The band gap and density of 19 crystals of two elements were calculated with PBEsol+D3 in SIESTA, and the results are collected in the following table. Only the mean atomic mass does not stem from the calculations, since the formula already determines it.

```
crystal               band gap (eV)  density (g/cm³)  mean atomic mass (u)
InN (zinc blende)               0.0              6.8                    64
Lu2S3 (R-3c)                    2.1              6.5                    89
CdTe (wurtzite)                 0.9              6.0                   120
Ga2O3 (C2/m)                    2.1              5.9                    37
InSb (zinc blende)              0.0              5.7                   118
CdS (zinc blende)               1.3              4.9                    72
MgI2 (P6_3mc)                   3.3              4.6                    93
CdP2 (Pna2_1)                   1.4              4.4                    58
CaI2 (P6_3mc)                   3.3              4.3                    98
MgBr2 (CdI2 type)               4.4              3.9                    61
SiO2 (I4_1/amd)                 6.0              3.9                    20
MgTe (wurtzite)                 2.6              3.8                    76
RbCl (CsCl type)                5.2              3.5                    60
SiC (zinc blende)               1.2              3.2                    20
Na2Te (antifluorite)            2.2              3.1                    58
Li2Se (antifluorite)            3.0              3.0                    31
CO2 (P6_222)                    6.0              3.0                    15
BeO (P4_2/mnm)                  7.1              2.9                    13
AlP (zinc blende)               1.4              2.4                    29
```

There is a general tendency for the mean atomic mass to be higher in crystals whose density is higher, even if not every pair follows it. A case that runs against it is Ga2O3, whose density of 5.9 g/cm³ exceeds the 3.8 g/cm³ of MgTe, while its mean atomic mass of 37 u is lower than the value for MgTe, 76 u. Comparing the volumes per atom settles the question. For MgTe it is 32.921 Å³, for Ga2O3 it is 10.537 Å³. Density is the mean atomic mass divided by this volume, so although the atoms of MgTe are heavier, the greater room they occupy makes MgTe the less dense of the two. A second exception appears when InN is compared with CaI2. InN has the higher density (6.8 g/cm³ against 4.3 g/cm³), yet its mean atomic mass of 64 u is lower than the 98 u found for CaI2. One might expect CaI2, with its heavier atoms, to be the denser crystal. Its atoms, however, occupy more space, with a volume per atom of 37.977 Å³ compared with 15.707 Å³ for InN. Density is the mean atomic mass divided by the volume per atom, and here the larger volume wins, so CaI2 is the less dense.